# Band gaps of crystals with the antifluorite structure: calculated values

In the table that follows, 6 crystals with the antifluorite structure are listed together with their band gaps. These values were not measured but calculated, with PBEsol+SOC in the unnamed plane-wave code. The column with the mean atomic mass did not come from the calculations but from the formulas.

| crystal | mean atomic mass (u) | band gap (eV) |
|---|---|---|
| Li2Se | 30.95 | 2.71 |
| Li2Te | 47.16 | 2.07 |
| Rb2S | 67.67 | 2.02 |
| K2Te | 68.60 | 1.95 |
| Ir2P | 138.47 | 0.00 |
| In2Pt | 141.57 | 0.00 |

Crystals with a higher mean atomic mass tended to have a smaller band gap.